Table of computed band gaps for crystals of three elements

The following table presents the band gaps of 12 crystals of three elements, as calculated with r2SCAN+rVV10 using VASP 6.6.1. Structural relaxation preceded these calculations and was performed with PBEsol. The column for mean atomic mass is derived from the composition of each crystal rather than from the calculations.

| crystal | structure | band gap (eV) | mean atomic mass (u) |
|---|---|---|---|
| HfTiGe2 | P-6m2 | 0.00 | 92.90 |
| GeSn3O8 | Cmmm | 1.53 | 46.40 |
| K2BrCl | P4/mmm | 5.20 | 48.39 |
| FeNi2Pt | Pmma | 0.00 | 92.08 |
| Cd2PI | R3m | 0.43 | 95.67 |
| HfTiO4 | P-4m2 | 2.78 | 48.39 |
| Ta3SbO10 | P4mm | 2.09 | 58.90 |
| MgHg2O3 | Cmc2_1 | 0.00 | 78.91 |
| Ga3AlN4 | Cm | 2.84 | 36.52 |
| Ba2HN | R-3m | 1.23 | 72.42 |
| Nb2CS | P6_3/mmc | 0.00 | 57.47 |
| TbInAu2 | Heusler | 0.00 | 166.92 |

In general, the band gap tends to be smaller where the mean atomic mass is higher. One deviation concerns Cd2PI and MgHg2O3. The mean atomic mass is higher for Cd2PI, at 95.67 u against 78.91 u, but the band gap of Cd2PI, 0.43 eV, is larger than that of MgHg2O3, 0.00 eV.